Crystals of two elements: volume per atom and density

Calculations with optB86b-vdW, performed in VASP, provide the volume per atom and density of the 14 crystals of two elements gathered in the following table. Note that the mean atomic mass is determined by the composition, not by the calculations.

```
crystal,mean atomic mass (u),volume per atom (Å³),density (g/cm³)
Mg2Sn (antifluorite),56,26.0,3.56
GaIn3 (Cmmm),104,24.6,6.99
SnS2 (P6_3mc),61,23.1,4.39
Si2Sn (P6/mmm),58,20.3,4.78
TaNb (Cmmm),137,17.9,12.71
LiAl (Fd-3m),17,16.1,1.75
Ti2Si (P-62m),41,15.6,4.40
CdCo (WC type),86,15.2,9.34
V3Sn (Pm-3n),68,14.9,7.55
LiAu (CsCl type),102,14.8,11.41
AlRh (CsCl type),65,13.3,8.08
W2C (P-31m),127,12.5,16.78
Co2P (antifluorite),50,11.3,7.32
TiO2 (rutile),27,10.5,4.20
```

The density ranges from 1.75 g/cm³ for LiAl to 16.78 g/cm³ for W2C. A higher density generally goes along with a higher mean atomic mass in this set. Among the departures from this tendency is AlRh. Its density of 8.08 g/cm³ exceeds the 6.99 g/cm³ of GaIn3, whereas its mean atomic mass (65 u) is lower than the 104 u found for GaIn3. Density is the mean atomic mass divided by the volume per atom, so heavier atoms can be offset by a larger volume. This is what happens for GaIn3, whose volume per atom is 24.6 Å³, compared with 13.3 Å³ for AlRh, making GaIn3 the less dense crystal.